Calculated mean nearest-neighbour distance, band gap, energy above the bulk and layer spacing of sheets that contain lead

Calculations with rVV10 in the unnamed plane-wave code give the mean nearest-neighbour distance, band gap, energy above the bulk and layer spacing of the 9 sheets that contain lead shown in the table.

<table>
<tr><th>crystal</th><th>form</th><th>mean nearest-neighbour distance (Å)</th><th>band gap (eV)</th><th>energy above the bulk (J/m²)</th><th>layer spacing (Å)</th></tr>
<tr><td>PbSeO3</td><td>3 layers</td><td>1.8802</td><td>2.82</td><td>1.020</td><td>4.2094</td></tr>
<tr><td>Ti2PbBiO6</td><td>2 layers</td><td>2.0208</td><td>0.00</td><td>0.401</td><td>6.3690</td></tr>
<tr><td>ZnPbO2</td><td>2 layers</td><td>2.1238</td><td>0.73</td><td>0.533</td><td>4.4052</td></tr>
<tr><td>SnPb3O4</td><td>3 layers</td><td>2.2944</td><td>0.90</td><td>0.552</td><td>5.0902</td></tr>
<tr><td>SnPb5O6</td><td>2 layers</td><td>2.3011</td><td>1.49</td><td>0.500</td><td>5.0833</td></tr>
<tr><td>PbO</td><td>3 layers</td><td>2.3615</td><td>1.56</td><td>0.464</td><td>5.0521</td></tr>
<tr><td>PbSnS2</td><td>5 layers</td><td>2.6807</td><td>0.00</td><td>0.664</td><td>5.9378</td></tr>
<tr><td>PbAs2Te2Se2</td><td>2 layers</td><td>2.9131</td><td>0.42</td><td>0.431</td><td>13.4575</td></tr>
<tr><td>PbBr2</td><td>3 layers</td><td>3.0826</td><td>2.41</td><td>0.240</td><td>6.2517</td></tr>
</table>

PbAs2Te2Se2 has the largest layer spacing in the table, at 13.4575 Å, and PbSeO3 the smallest, at 4.2094 Å. Energy above the bulk and layer spacing tend to move in opposite directions, a higher energy above the bulk mostly going with a smaller layer spacing.

PbSnS2 departs from this: its energy above the bulk is higher than that of PbO (0.664 J/m² against 0.464 J/m²), yet its layer spacing is larger (5.9378 Å against 5.0521 Å). Crystals that contain oxygen, 6 in number, average a layer spacing of 5.0349 Å, the others 8.5490 Å.